### Crystals that contain aluminium: calculated volume per atom and elastic constant C44

All entries in the table below, the volume per atom and elastic constant C44 of 7 crystals that contain aluminium, are results of calculations with HSE06 performed in VASP.

| crystal | structure | volume per atom (Å³) | C44 (GPa) |
|---|---|---|---|
| Mg2AlAgSe4 | I-42m | 25.516 | 25.5 |
| AlCd2AgS4 | I-42m | 23.412 | 28.4 |
| AlCuSe2 | I-42d | 21.888 | 41.4 |
| MgZrAlIr | F-43m | 16.414 | 106.5 |
| Al4CSN2 | I-42m | 12.552 | 136.4 |
| Al4CN2O | I-42m | 10.755 | 161.4 |
| MgAl2O4 | spinel | 9.416 | 154.0 |

There is a general tendency for the elastic constant C44 to be lower where the volume per atom is larger. One exception is Al4CN2O: its volume per atom of 10.755 Å³ is larger than that of MgAl2O4 (9.416 Å³), but its elastic constant C44, 161.4 GPa, is higher than the 154.0 GPa of MgAl2O4. Of the crystals in the table, Mg2AlAgSe4 has the largest volume per atom, at 25.516 Å³, and MgAl2O4 the smallest, at 9.416 Å³.